Below are the formation energy, minimum optical phonon frequency, lattice parameter a and maximum zone-centre phonon frequency without LO shift of 6 crystals of space group P-31m that contain carbon. The calculations used SevenNet-0 as implemented in SevenNet.

```
crystal  formation energy (eV/atom)  min. optical phonon at Γ (cm⁻¹)  a (Å)  max. phonon at Γ, no LO shift (cm⁻¹)
Ta6CN2                       -0.807                             89.1   5.35                                542.83
Nb6CN2                       -0.709                            117.6   5.39                                543.56
V6CN2                        -0.847                            133.1   4.94                                578.84
Nb6C5S                       -0.468                            -43.7   5.55                                630.44
Nb6PC5                       -0.426                             45.6   5.58                                642.72
Nb6AsC5                      -0.327                             35.6   5.65                                652.06
```

Nb6AsC5 has the largest lattice parameter a in the table, 5.65 Å, and V6CN2 has the smallest lattice parameter a, 4.94 Å. There is no exception here: sorting by formation energy reproduces the order by lattice parameter a exactly.

In this table, imaginary frequencies carry a negative sign. Any such value indicates that the structure is not stable in its present form.